### Crystals that contain hydrogen and their band gaps

This table holds the band gaps of 6 crystals that contain hydrogen. The numbers come from r2SCAN calculations run in GPAW. The structures used here come from an earlier relaxation with r2SCAN+rVV10, which is another method. The column with mean atomic mass is not a result of the calculations. It follows directly from the formula.

| crystal | mean atomic mass (u) | band gap (eV) |
|---|---|---|
| GeH4 (P2_12_12_1) | 15.33 | 6.469 |
| ZnH6C2 (P2_1/c) | 10.61 | 4.685 |
| ZnPb2H6 (P2_1/c) | 53.98 | 1.135 |
| MoH6 (Im-3m) | 14.57 | 0.000 |
| HS (zinc blende) | 16.53 | 0.000 |
| GeH4 (Cmcm) | 15.33 | 0.000 |

Knowing the band gap of a crystal in this table does not help you guess its mean atomic mass.